## Table of effective hole masses for crystals that contain antimony

What follows is a table of effective hole masses for 6 crystals that contain antimony, computed with FLEUR at the WC level. The calculations start from crystal structures that had previously been relaxed with r2SCAN. The mean atomic mass in the table is not a result of the calculations but follows directly from the chemical formula.

| crystal | structure | hole mass (mₑ) | mean atomic mass (u) |
|---|---|---|---|
| BSb | zinc blende | 0.203 | 66.3 |
| Sr2AlSbO6 | Fm-3m | 0.927 | 42.0 |
| ZnAlSbTe | R3m | 0.177 | 85.4 |
| Sr2YSbO6 | Fm-3m | 1.273 | 48.2 |
| CaMg2Sb2 | P-3m1 | 0.210 | 66.4 |
| Sr2GaSbO6 | Fm-3m | 1.046 | 46.3 |

- Looking at the mean atomic mass and the effective hole mass side by side, one tends to fall as the other rises: a higher mean atomic mass mostly comes with a smaller effective hole mass.
- An example that runs the other way is Sr2YSbO6, whose mean atomic mass of 48.2 u is higher than the 42.0 u of Sr2AlSbO6, while its effective hole mass, 1.273 mₑ, is larger than the 0.927 mₑ found for Sr2AlSbO6.
- Of all entries, Sr2YSbO6 has the largest effective hole mass, at 1.273 mₑ, while ZnAlSbTe has the smallest effective hole mass, at 0.177 mₑ.
- The 3 crystals that contain oxygen have a mean effective hole mass of 1.082 mₑ, compared with 0.197 mₑ for the rest.